Computed minimum optical phonon frequency and elastic constant C44 for a set of crystals of space group P4/nmm

Here we compare 17 crystals of space group P4/nmm in terms of their minimum optical phonon frequency and elastic constant C44. The values were computed with SevenNet-l3i5, using SevenNet 0.13.0.

```
crystal     min. optical phonon at Γ (cm⁻¹)  C44 (GPa)
ZrNbC2                               109.14      125.7
MnAlSn                                99.04       27.1
ZnAlFe2Co4                            86.30      102.9
LiZrSiAs                              80.30       49.8
MgGaN                                 77.67       30.4
AlInFe2Co4                            75.29       90.6
CaGaO                                 71.09       23.4
ThNi2P2                               67.41       66.9
MnAlPb                                65.23       23.0
ZrAgSiAs                              54.68       35.8
CdPtPb                                54.51       15.2
PdIrGe                                54.28        1.6
SrAlP                                 51.85       10.8
NiIrGe                                51.14       17.4
Gd2BiN                                34.70       12.6
SrZn2Ga2                              29.81       14.6
In2PF                                 11.06        3.9
```

There is a general tendency for the minimum optical phonon frequency to be higher where the elastic constant C44 is higher. Compare AlInFe2Co4 with MnAlSn. Although AlInFe2Co4 has the higher elastic constant C44 (90.6 GPa versus 27.1 GPa), its minimum optical phonon frequency of 75.29 cm⁻¹ is lower than that of MnAlSn, which is 99.04 cm⁻¹. The 3 crystals that contain zirconium have a mean elastic constant C44 of 70.4 GPa, the others one of 31.5 GPa.